The table lists the band gap, volume per atom and density of 9 crystals that contain zirconium, calculated with SCAN+rVV10 in VASP.

```
crystal    structure  band gap (eV)  volume per atom (Å³)  density (g/cm³)
ZrS2       CdI2 type            1.2                  22.9             3.75
Zr3HfS8        P-3m1            1.2                  22.8             4.31
ZrHf3S8        P-3m1            1.2                  22.3             5.49
ZrSi3Ge3C       P3m1            0.0                  19.6             4.30
Zr2Ni         I4/mcm            0.0                  18.0             7.42
Zr2N2O        I4/mmm            2.0                  17.7             4.25
Zr3TaC4         Cmmm            0.0                  12.4             8.42
ZrHfN2          R-3m            0.0                  11.7            10.60
Zr2V2C3N        R-3m            0.0                  10.8             6.45
```

Band gap and density are negatively correlated in this set: crystals whose band gap is larger mostly have a lower density. The trend does not hold for ZrHf3S8 and ZrSi3Ge3C. Although the band gap of ZrHf3S8, 1.2 eV, is larger than that of ZrSi3Ge3C, 0.0 eV, the density of ZrHf3S8 (5.49 g/cm³) is higher than that of ZrSi3Ge3C (4.30 g/cm³). The mean density is 4.52 g/cm³ for the 3 crystals that contain sulfur and 6.91 g/cm³ for all other crystals in the table.